# The mean nearest-neighbour distance, Poisson's ratio, bulk modulus and Debye temperature of crystals that contain palladium

The table below gives the mean nearest-neighbour distance, Poisson's ratio, bulk modulus and Debye temperature of 16 crystals that contain palladium, calculated with EAM in LAMMPS.

```json
[
  {"crystal": "FeNi4Pd", "structure": "P-3m1", "mean nearest-neighbour distance (Å)": 2.51, "Poisson's ratio": 0.329, "bulk modulus (GPa)": 152.02, "elastic Debye temperature (K)": 367.95},
  {"crystal": "NiPd3", "structure": "C2/c", "mean nearest-neighbour distance (Å)": 2.66, "Poisson's ratio": 0.372, "bulk modulus (GPa)": 183.33, "elastic Debye temperature (K)": 298.13},
  {"crystal": "Co2Ni2CuPd3", "structure": "Pmm2", "mean nearest-neighbour distance (Å)": 2.56, "Poisson's ratio": 0.356, "bulk modulus (GPa)": 155.75, "elastic Debye temperature (K)": 318.13},
  {"crystal": "Fe2PdPt", "structure": "P4/mmm", "mean nearest-neighbour distance (Å)": 2.62, "Poisson's ratio": 0.370, "bulk modulus (GPa)": 194.07, "elastic Debye temperature (K)": 292.52},
  {"crystal": "Co2Cu4PdPt", "structure": "P4mm", "mean nearest-neighbour distance (Å)": 2.55, "Poisson's ratio": 0.343, "bulk modulus (GPa)": 134.99, "elastic Debye temperature (K)": 295.52},
  {"crystal": "FeCoPd", "structure": "Imm2", "mean nearest-neighbour distance (Å)": 2.57, "Poisson's ratio": 0.367, "bulk modulus (GPa)": 172.23, "elastic Debye temperature (K)": 328.37},
  {"crystal": "Fe2Ni5Pd", "structure": "I4/mmm", "mean nearest-neighbour distance (Å)": 2.55, "Poisson's ratio": 0.318, "bulk modulus (GPa)": 148.84, "elastic Debye temperature (K)": 382.34},
  {"crystal": "FeCoPd4", "structure": "Cm", "mean nearest-neighbour distance (Å)": 2.62, "Poisson's ratio": 0.373, "bulk modulus (GPa)": 185.38, "elastic Debye temperature (K)": 305.16},
  {"crystal": "Pd5Pt3", "structure": "R-3m", "mean nearest-neighbour distance (Å)": 2.74, "Poisson's ratio": 0.386, "bulk modulus (GPa)": 256.81, "elastic Debye temperature (K)": 275.51},
  {"crystal": "FeCoAuPd", "structure": "Pmmm", "mean nearest-neighbour distance (Å)": 2.66, "Poisson's ratio": 0.364, "bulk modulus (GPa)": 174.56, "elastic Debye temperature (K)": 284.00},
  {"crystal": "Fe2Co2Ni3Pd", "structure": "Pmm2", "mean nearest-neighbour distance (Å)": 2.52, "Poisson's ratio": 0.340, "bulk modulus (GPa)": 151.92, "elastic Debye temperature (K)": 360.69},
  {"crystal": "Au3Pd", "structure": "Cu3Au type", "mean nearest-neighbour distance (Å)": 2.85, "Poisson's ratio": 0.409, "bulk modulus (GPa)": 173.61, "elastic Debye temperature (K)": 183.14},
  {"crystal": "FePd3", "structure": "Cu3Au type", "mean nearest-neighbour distance (Å)": 2.71, "Poisson's ratio": 0.364, "bulk modulus (GPa)": 196.69, "elastic Debye temperature (K)": 319.62},
  {"crystal": "Ni3Pd", "structure": "C2/m", "mean nearest-neighbour distance (Å)": 2.52, "Poisson's ratio": 0.330, "bulk modulus (GPa)": 155.71, "elastic Debye temperature (K)": 361.09},
  {"crystal": "Co2Ni4PdPt", "structure": "Pmmm", "mean nearest-neighbour distance (Å)": 2.54, "Poisson's ratio": 0.353, "bulk modulus (GPa)": 186.56, "elastic Debye temperature (K)": 338.34},
  {"crystal": "AgPd3", "structure": "Cmmm", "mean nearest-neighbour distance (Å)": 2.77, "Poisson's ratio": 0.384, "bulk modulus (GPa)": 171.73, "elastic Debye temperature (K)": 261.17}
]
```

As a rule, the crystals with a higher Poisson's ratio also have a higher bulk modulus, though the rule is not strict. A counterexample is Au3Pd, which has a higher Poisson's ratio than FePd3 (0.409 against 0.364) and still a bulk modulus that is lower (173.61 GPa against 196.69 GPa). The same thing happens for AgPd3 and Co2Ni4PdPt. Although AgPd3 has the higher Poisson's ratio of the two (0.384 compared with 0.353), its bulk modulus (171.73 GPa) is lower than that of Co2Ni4PdPt (186.56 GPa). The mean bulk modulus is 193.11 GPa for the 4 crystals that contain platinum and 168.48 GPa for all the others.